Crystals that contain tantalum: calculated density, mean nearest-neighbour distance and formation energy

We calculated the density, mean nearest-neighbour distance and formation energy of 8 crystals that contain tantalum with SevenNet-0 in SevenNet. The results are collected in the table below.

| crystal | structure | density (g/cm³) | mean nearest-neighbour distance (Å) | formation energy (eV/atom) |
|---|---|---|---|---|
| TaNb3CN3 | P3m1 | 7.80 | 2.01 | -0.569 |
| TaNbVN3 | P-6 | 9.26 | 2.09 | -0.858 |
| TaNbCrN3 | Imm2 | 9.86 | 2.13 | -0.773 |
| TaMo3C4 | Pm-3m | 10.02 | 2.20 | -0.104 |
| ZrTaCN | R3m | 10.46 | 2.24 | -1.112 |
| Ti3Ta3Si2C4 | P3m1 | 8.71 | 2.24 | -0.785 |
| Ta4CoNi | P4/nmm | 13.49 | 2.55 | 0.145 |
| TaNb3W4Mo4 | Cm | 13.05 | 2.71 | -0.169 |

As a rule of thumb for this table, the larger the mean nearest-neighbour distance, the higher the density. Not every pair of crystals follows it. Ti3Ta3Si2C4 and TaNbCrN3 do not follow this tendency. Ti3Ta3Si2C4 has the larger mean nearest-neighbour distance (2.24 Å against 2.13 Å), but its density is lower (8.71 g/cm³ against 9.86 g/cm³). TaNb3W4Mo4 has the largest mean nearest-neighbour distance, 2.71 Å. TaNb3CN3 has the smallest, 2.01 Å.